Change in volume per atom and distance to the site's neighbours of point defects in crystals that contain mercury

Below are calculated change in volume per atom and distance to the site's neighbours for 7 point defects in crystals that contain mercury. Method: r2SCAN, program: VASP.

| crystal | crystal structure | defect | change in volume (%) | mean distance to neighbours (Å) |
|---|---|---|---|---|
| Zn3Hg3TeSe5 | P3m1 | 20% Bi | 3.12 | 2.88 |
| ZnCd2Hg2Te5 | R3m | 6.67% Sb | -0.49 | 2.67 |
| Zn2CdHgS4 | R3m | Sb-doped, cell of 32 atoms | 2.06 | 2.64 |
| Zn3Hg3Te5S | P3m1 | 11.1% Cu | -1.16 | 2.59 |
| HgTe | zinc blende | 6.25% As | -1.74 | 2.58 |
| Hg3S2Cl2 | I2_13 | Se-doped, cell of 28 atoms | 0.59 | 2.53 |
| Cu2HgSnS4 | I-42m | V-doped, cell of 32 atoms | -1.95 | 2.26 |

Crystals with a larger change in volume per atom mostly have a larger distance to the site's neighbours as well, though not in every case. Compare Se-doped Hg3S2Cl2 and Zn3Hg3Te5S with 11.1% Cu: Se-doped Hg3S2Cl2 has a change in volume per atom of 0.59 % and Zn3Hg3Te5S with 11.1% Cu one of -1.16 %, so Se-doped Hg3S2Cl2 has the larger change in volume per atom. Its distance to the site's neighbours is smaller, though: 2.53 Å for Se-doped Hg3S2Cl2, 2.59 Å for Zn3Hg3Te5S with 11.1% Cu. Mean change in volume per atom: 0.88 % for the 4 crystals that contain zinc, -1.03 % for all others.